### Density and volume per atom for a set of crystals that contain antimony

Below are 13 crystals that contain antimony with their density and volume per atom. The values come from calculations with PBE, run in the unnamed code. The mean atomic mass is not a calculated result. It follows from the formula.

\begin{tabular}{lrrrr}
\hline
crystal & structure & density (g/cm³) & mean atomic mass (u) & volume per atom (Å³) \\
\hline
CaSb & P6/mmm & 3.05 & 80.9 & 44.1 \\
Sb3P5 & F-43m & 2.96 & 65.0 & 36.5 \\
GaSb2 & Pn-3m & 4.93 & 104.4 & 35.1 \\
InSb4 & Im-3m & 6.09 & 120.4 & 32.8 \\
In3SbTe2 & P6mm & 6.20 & 120.2 & 32.2 \\
Al3GaSb4 & P3m1 & 4.40 & 79.7 & 30.1 \\
In5Sb & P4/mmm & 6.92 & 116.0 & 27.8 \\
SbAs & NiAs type & 6.50 & 98.3 & 25.1 \\
GaGeSb2 & P6\_3/mmc & 6.42 & 96.5 & 24.9 \\
PtSb2 & Pa-3 & 10.35 & 146.2 & 23.4 \\
B2BiSb & P-4m2 & 7.47 & 88.1 & 19.6 \\
NiSb & rock salt & 8.20 & 90.2 & 18.3 \\
SbAsN2 & P6/mmm & 5.54 & 56.2 & 16.8 \\
\hline
\end{tabular}

Crystals with a larger volume per atom mostly have a lower density. One exception is In5Sb. It has a larger volume per atom than SbAsN2 (27.8 Å³ against 16.8 Å³), but a higher density (6.92 g/cm³ against 5.54 g/cm³). Density is mean atomic mass divided by volume per atom. In5Sb has more volume per atom than SbAsN2. But its mean atomic mass is 116.0 u, against 56.2 u. So In5Sb is the denser one.